**Formation energy, density, band gap and mean nearest-neighbour distance in crystals of space group Cm**

I calculated the formation energy, density, band gap and mean nearest-neighbour distance of 9 crystals of space group Cm with r2SCAN in VASP, and the table below lists the results.

```
crystal	formation energy (eV/atom)	density (g/cm³)	band gap (eV)	mean nearest-neighbour distance (Å)
In4Ag5Sn	0.0244	8.60	0.0	2.90
Tl3AsSeS2	-0.3957	6.90	1.3	2.61
Al4Ga2Sb5As	-0.2806	4.57	0.8	2.60
Sc2AlGaSe6	-1.2859	4.65	0.6	2.52
Ga2In2SbP3	-0.2721	4.83	0.0	2.48
Zr2Ti2SeS7	-1.6081	3.63	0.3	2.44
In6Sb3PN2	0.0973	5.82	0.0	2.44
Ga4In2Sb3N3	0.0215	6.27	0.0	2.19
MgZn2O3	-2.0861	4.74	2.0	1.97
```

I see the band gap and the formation energy moving in opposite directions in most cases: a crystal with a larger band gap usually has a lower formation energy. Tl3AsSeS2 does not fit this: its band gap is larger than that of Zr2Ti2SeS7 (1.3 eV against 0.3 eV), yet its formation energy is higher (−0.3957 eV/atom against −1.6081 eV/atom).